**Results for crystals that contain chlorine: densities of states near the Fermi level**

GPAW 26.7.0 was used to calculate densities of states near the Fermi level at the LDA level for 14 crystals that contain chlorine, and the table reports the values obtained. Structures used in these calculations had been relaxed with r2SCAN. Mean atomic mass is listed for reference. It is determined by the formula and not by the calculations.

| crystal | mean atomic mass (u) | DOS within 0.2 eV of the Fermi level (states/eV per atom) |
|---|---|---|
| ScP2S4Cl (P4/mmm) | 33.82 | 0.290 |
| K2PbClF6 (Fm-3m) | 43.48 | 0.826 |
| Co4AsC2Cl (P-6m2) | 46.27 | 0.461 |
| NbNCl (Pmn2_1) | 47.45 | 0.392 |
| RbFeCl3 (P6_3/mmc) | 49.53 | 1.167 |
| HfTiCl6 (Fm-3m) | 54.88 | 0.657 |
| CsCoCl3 (P6_3/mmc) | 59.64 | 0.941 |
| Ag3SCl2 (Immm) | 71.10 | 0.375 |
| Cs2TiPCl (P-6m2) | 76.02 | 0.607 |
| Tl2MoCl6 (Fm-3m) | 79.71 | 0.611 |
| Cs2ZrPCl (P-6m2) | 84.69 | 1.132 |
| Tl2WCl6 (Fm-3m) | 89.48 | 1.125 |
| Cs2SnPCl (P-6m2) | 90.19 | 0.489 |
| BaPbNCl (Pmm2) | 98.50 | 0.287 |

The highest density of states near the Fermi level in the table belongs to RbFeCl3 (1.167 states/eV per atom), the lowest to BaPbNCl (0.287 states/eV per atom). In this set of crystals, density of states near the Fermi level shows no clear dependence on mean atomic mass. A close match in mean atomic mass between Tl2WCl6 and Cs2SnPCl (89.48 u, 90.19 u) is accompanied by a clear difference in density of states near the Fermi level (1.125 states/eV per atom, 0.489 states/eV per atom).